Below are the net spin moments per atom of 10 crystals of space group Pmn2_1. They were calculated, not measured. The method was r2SCAN, and the program was VASP 6.6.1. Before these calculations, all structures were relaxed with PBE+U. The mean atomic mass is not a result of the calculations. It follows from the formula.

| crystal | mean atomic mass (u) | net moment per atom (μB) |
|---|---|---|
| CoAg5O4 | 66.2 | 0.0 |
| CrTlF5 | 50.2 | 0.0 |
| MnCu2SnO4 | 45.6 | 0.6 |
| Na2FeSnO4 | 35.6 | 0.5 |
| Co3SiO5 | 31.7 | 0.0 |
| KNbCr3O9 | 30.9 | 0.4 |
| MgMnFeO4 | 28.4 | 0.0 |
| KNa4CrO4 | 24.7 | 0.3 |
| LiVCrO5 | 23.7 | 0.2 |
| LiV2O5 | 23.6 | 0.1 |

The net spin moment per atom and the mean atomic mass show no clear relation in this table.